# Table of minimum direct gap and effective hole mass: crystals that contain titanium

For 6 crystals that contain titanium, minimum direct gap and effective hole mass were calculated with optB86b-vdW, using VASP 6.6.1. The table gives the results. The crystal structures were relaxed beforehand with r2SCAN. Mean atomic masses come from the formulas, not from the calculations.

```
crystal,structure,minimum direct gap (eV),mean atomic mass (u),hole mass (mₑ)
TiZnCu2Se2S2,Fmm2,0.6,57.80,0.909
Ti2SnPb3O9,Cm,2.6,65.34,0.657
TiSi3O8,P2/m,1.2,21.68,1.595
HfTiPb2O6,P4/mmm,1.7,73.68,0.450
HfTiPb2O6,Amm2,2.8,73.68,0.531
Ti2Pt2SiGe,R3m,1.2,97.77,0.708
```

HfTiPb2O6 (Amm2) has the largest minimum direct gap in the table, 2.8 eV. TiZnCu2Se2S2 has the smallest, 0.6 eV. Effective hole mass and minimum direct gap tend to move in opposite directions. A larger effective hole mass usually comes with a smaller minimum direct gap. Against the trend, Ti2SnPb3O9 has a larger effective hole mass than HfTiPb2O6 (P4/mmm), 0.657 mₑ against 0.450 mₑ, and a minimum direct gap that is larger, 2.6 eV against 1.7 eV.